## Calculated density of states near the Fermi level, band gap and volume per atom of crystals that contain barium

Calculated density of states near the Fermi level, band gap and volume per atom (method AM05, code VASP 6.6.1) are tabulated for 14 crystals that contain barium. Mean atomic masses are taken from the chemical formula, not calculated.

| crystal | structure | DOS within 0.2 eV of the Fermi level (states/eV per atom) | band gap (eV) | mean atomic mass (u) | volume per atom (Å³) |
|---|---|---|---|---|---|
| BaRh2As2 | I4/mmm | 0.634 | 0.00 | 98.6 | 20.657 |
| BaCaO2 | R-3m | 0.363 | 0.00 | 52.4 | 25.150 |
| BaTaO3 | cubic perovskite | 0.226 | 0.00 | 73.3 | 13.521 |
| BaHg | CsCl type | 0.689 | 0.00 | 169.0 | 34.826 |
| Ba3N | P6_3/mcm | 0.769 | 0.00 | 106.5 | 43.502 |
| BaMgAl3 | I-4m2 | 0.356 | 0.00 | 48.5 | 24.448 |
| Ba2MgWS6 | Fm-3m | 0.247 | 0.00 | 67.5 | 22.640 |
| BaMgSi3 | I-4m2 | 0.334 | 0.00 | 49.2 | 21.525 |
| BaPbP | P-6m2 | 0.390 | 0.00 | 125.2 | 31.441 |
| BaGa3Pt | I4mm | 0.486 | 0.00 | 108.3 | 21.274 |
| BaAlSi | P-6m2 | 0.571 | 0.00 | 64.1 | 26.969 |
| Ba2TiTaO6 | P4/mmm | 0.214 | 0.00 | 59.9 | 13.136 |
| BaMgGa3 | I-4m2 | 0.354 | 0.00 | 74.2 | 23.083 |
| Ba2ZrNbO6 | P4/mmm | 0.226 | 0.00 | 55.5 | 14.241 |

A larger volume per atom mostly goes with a higher density of states near the Fermi level. The trend does not hold for BaMgAl3 compared with BaRh2As2. With a volume per atom of 24.448 Å³ against 20.657 Å³, BaMgAl3 still has the lower density of states near the Fermi level, 0.356 states/eV per atom against 0.634 states/eV per atom.

A further exception: BaMgGa3 has the larger volume per atom (23.083 Å³ against 21.274 Å³ for BaGa3Pt), yet its density of states near the Fermi level is lower (0.354 states/eV per atom against 0.486 states/eV per atom). Of the entries, 4 contain oxygen. Their mean volume per atom is 16.512 Å³, compared with 27.037 Å³ for the remainder. Ba3N has the largest volume per atom in the table (43.502 Å³), and Ba2TiTaO6 has the smallest volume per atom (13.136 Å³).